# The mean nearest-neighbour distance and density of crystals that contain tantalum

The table below holds the mean nearest-neighbour distance and density of 9 crystals that contain tantalum, obtained from BEEF-vdW calculations performed in VASP.

\begin{tabular}{lrrr}
\hline
crystal & structure & mean nearest-neighbour distance (Å) & density (g/cm³) \\
\hline
TaSi2 & I4/mmm & 2.68 & 8.9 \\
Ta2O5 & Cmmm & 1.95 & 7.4 \\
TaV3O10 & P1 & 1.75 & 5.2 \\
ZrTa4 & I4/m & 2.89 & 14.1 \\
TaVC2 & P4/mmm & 2.17 & 10.3 \\
Y2TaN3O & Immm & 2.07 & 7.2 \\
Ta2O5 & Pbam & 1.87 & 6.0 \\
TaWSi4 & P4/nmm & 2.64 & 9.4 \\
Lu2TaN3O & Immm & 2.06 & 10.3 \\
\hline
\end{tabular}

Crystals with a higher density tend to have a larger mean nearest-neighbour distance as well. Compared with TaSi2, Lu2TaN3O has a higher density, 10.3 g/cm³ against 8.9 g/cm³, and nevertheless a smaller mean nearest-neighbour distance, 2.06 Å against 2.68 Å.